The substitution energy and distance to the site's neighbours of 11 point defects in crystals that contain selenium are tabulated below. I obtained them from calculations with PBE+D3(BJ), carried out in GPAW.

\begin{tabular}{lrrrr}
\hline
crystal & crystal structure & defect & substitution energy (eV) & mean distance to neighbours (Å) \\
\hline
Ti2Se3S & P3m1 & W-doped, cell of 24 atoms & 1.8 & 2.5338 \\
GaIn3Se4 & P3m1 & S-doped, cell of 32 atoms & -0.3 & 2.5367 \\
HfSeS & P3m1 & P-doped, cell of 27 atoms & 2.1 & 2.5452 \\
GaSe & P-6m2 & Ge-doped, cell of 32 atoms & 1.5 & 2.5495 \\
WSnSeS3 & P3m1 & As-doped, −1\% biaxial strain in the (0001) plane, cell of 24 atoms & 1.3 & 2.5818 \\
SnSe2 & CdI2 type & S-doped, cell of 27 atoms & -0.2 & 2.6137 \\
PtSe2 & CdI2 type & Bi-doped, cell of 27 atoms & 0.3 & 2.7104 \\
Sn3Se4S2 & P3m1 & Sb-doped, cell of 36 atoms & 0.7 & 2.7513 \\
MoSnSe2S2 & P3m1 & Sb-doped, cell of 24 atoms & 0.5 & 2.7609 \\
Mo2Se3S & P-6m2 & Bi-doped, cell of 36 atoms & 4.7 & 2.7660 \\
ZrHfSnSe6 & P3m1 & Sb-doped, cell of 36 atoms & 1.4 & 2.9448 \\
\hline
\end{tabular}

Substitution energy and distance to the site's neighbours do not appear to be related in any obvious way here. Sb-doped ZrHfSnSe6 has the largest distance to the site's neighbours in the table, at 2.9448 Å, and W-doped Ti2Se3S the smallest distance to the site's neighbours, at 2.5338 Å.

I treat the defects as neutral, with energies for exchanging atoms with the pure elements.